**Calculated lattice parameter c and band gap of crystals of space group I4_1/a that contain gold**

This table contains 8 crystals of space group I4_1/a that contain gold together with their lattice parameter c and band gap, each calculated with r2SCAN as implemented in VASP 6.6.1.

```
crystal,c (Å),band gap (eV)
AuSb4,15.3003,0.000
AuSn4,13.0007,0.000
In4Au,12.5984,0.000
ZnAu2O4,10.4485,1.638
BaAu2O4,10.2921,1.778
Au2PbO4,10.2467,0.662
SrAu2O4,10.2106,1.878
CaAu2O4,10.0874,1.969
```

Crystals with a larger lattice parameter c tend to have a smaller band gap, although not without exception. Although the lattice parameter c of ZnAu2O4 (10.4485 Å) is larger than that of Au2PbO4 (10.2467 Å), the band gap of ZnAu2O4 (1.638 eV) is larger than that of Au2PbO4 (0.662 eV). For CaAu2O4 10.0874 Å, SrAu2O4 10.2106 Å, BaAu2O4 10.2921 Å, the lattice parameter c grows with each step down the group of the exchanged element.